Table of distance to the site's neighbours and change in volume per atom for antimony-doped crystals that contain phosphorus

The table lists the distance to the site's neighbours and change in volume per atom of 17 antimony-doped crystals that contain phosphorus. All values were calculated with GFN1-xTB in tblite 0.8.0.

```
crystal      crystal structure                      defect  mean distance to neighbours (Å)  change in volume (%)
InP                  rock salt  Sb-doped, cell of 32 atoms                            2.850                  0.31
AlP                zinc blende  Sb-doped, cell of 54 atoms                            2.597                  0.41
Al3AsP2                   P3m1  Sb-doped, cell of 48 atoms                            2.581                  0.46
Al2In3P5                   R3m  Sb-doped, cell of 30 atoms                            2.734                  0.68
Al5AsP4                  I-4m2  Sb-doped, cell of 30 atoms                            2.587                  0.76
Al4AsP3                    R3m  Sb-doped, cell of 32 atoms                            2.573                  0.82
In5As4P                    R3m  Sb-doped, cell of 30 atoms                            2.793                  0.85
Al4As3P                   Amm2  Sb-doped, cell of 32 atoms                            2.576                  0.85
AlGaAsP                     Pm  Sb-doped, cell of 48 atoms                            2.622                  0.88
Al5GaAs2P4                  Cm  Sb-doped, cell of 36 atoms                            2.597                  0.88
Al5As2P3                   R3m  Sb-doped, cell of 30 atoms                            2.572                  0.91
In4AsP3                    R3m  Sb-doped, cell of 32 atoms                            2.773                  1.14
In3AsP2                  I-4m2  Sb-doped, cell of 30 atoms                            2.783                  1.22
Ga3InP4                    R3m  Sb-doped, cell of 32 atoms                            2.608                  1.31
AlGa2As2P                 Imm2  Sb-doped, cell of 30 atoms                            2.627                  1.36
Al3Ga3As2P4               Pmm2  Sb-doped, cell of 24 atoms                            2.599                  1.49
AlGa4As4P                  R3m  Sb-doped, cell of 30 atoms                            2.644                  1.92
```

There is no clear connection between the change in volume per atom and the distance to the site's neighbours in these data. Take the 6 crystals that contain gallium. Their change in volume per atom is 1.31 % on average. The remaining crystals average 0.76 %. The change in volume per atom ranges from 0.31 % for Sb-doped InP to 1.92 % for Sb-doped AlGa4As4P.